**Calculated formation energy, density and mean nearest-neighbour distance of crystals that contain tungsten**

Listed below are 8 crystals that contain tungsten with their formation energy, density and mean nearest-neighbour distance, calculated in ABINIT at the LDA level. The calculations do not determine the mean atomic mass, which the formula gives.

| crystal | structure | formation energy (eV/atom) | density (g/cm³) | mean atomic mass (u) | mean nearest-neighbour distance (Å) |
|---|---|---|---|---|---|
| TaW3 | Cmmm | -0.07 | 19.353 | 183 | 2.7059 |
| VWSi | half-Heusler | 0.57 | 8.980 | 88 | 2.5085 |
| WS2 | CdI2 type | -0.74 | 8.124 | 83 | 2.3995 |
| WS2 | R3m | -1.03 | 8.021 | 83 | 2.3858 |
| TiWN2 | P-6m2 | -1.48 | 11.314 | 65 | 2.1246 |
| BaWO4 | I4_1/a | -2.95 | 6.754 | 64 | 1.9253 |
| WPbO4 | I4_1/a | -2.19 | 8.899 | 76 | 1.9084 |
| SrW2PbO8 | I-4 | -2.60 | 7.848 | 66 | 1.9041 |

In the table, the mean nearest-neighbour distance of TaW3 (2.7059 Å) is the largest, and that of SrW2PbO8 (1.9041 Å) the smallest. Across the table, the mean nearest-neighbour distance mostly increases with the formation energy. The tendency does not hold for VWSi compared with TaW3. Although the formation energy of VWSi is higher, at 0.57 eV/atom against -0.07 eV/atom, its mean nearest-neighbour distance of 2.5085 Å is smaller than the 2.7059 Å of TaW3.